Crystals that contain nitrogen: minimum optical phonon frequency, bulk modulus, elastic constant C44 and elastic constant C11

The following table gathers 12 crystals that contain nitrogen, together with their minimum optical phonon frequency, bulk modulus, elastic constant C44 and elastic constant C11 as calculated at the PBEsol level in the unnamed code.

\begin{tabular}{lrrrr}
\hline
crystal & min. optical phonon at Γ (cm⁻¹) & bulk modulus (GPa) & C44 (GPa) & C11 (GPa) \\
\hline
Gd4BiSbN4 (P4/mmm) & 27.68 & 45.20 & 14.58 & 88 \\
ZrHf2N4 (R3m) & 64.48 & 223.72 & 81.43 & 356 \\
Sn3N4 (I-43d) & 73.99 & 76.65 & 72.85 & 98 \\
Zr3N (R-3c) & 108.08 & 141.93 & 74.98 & 232 \\
Sc2Ga5InN8 (P-42m) & 108.11 & 166.88 & 90.96 & 217 \\
Nb3CN (R3m) & 109.85 & 268.90 & 102.75 & 464 \\
ZnGeN2 (R3m) & 120.10 & 163.13 & 70.44 & 290 \\
Y4TaN5 (I4) & 150.41 & 171.49 & 122.75 & 404 \\
ZrTiVN3 (P3m1) & 165.86 & 293.20 & 214.69 & 499 \\
Ti6NO2 (P-31m) & 172.93 & 207.10 & 106.72 & 351 \\
ZrTi4N5 (I4/m) & 185.91 & 287.02 & 152.18 & 573 \\
MgGa2GeN4 (I-4) & 198.90 & 173.60 & 134.65 & 241 \\
\hline
\end{tabular}

Crystals with a higher minimum optical phonon frequency tend to have a higher elastic constant C44 as well. Contrary to this tendency, ZnGeN2 has a higher minimum optical phonon frequency than ZrHf2N4 (120.10 cm⁻¹ against 64.48 cm⁻¹), while its elastic constant C44 is lower (70.44 GPa against 81.43 GPa). You will find one more exception when you look at MgGa2GeN4 and ZrTiVN3: the minimum optical phonon frequency of MgGa2GeN4 is higher, 198.90 cm⁻¹ against 165.86 cm⁻¹, while its elastic constant C44 is still lower, 134.65 GPa compared with 214.69 GPa.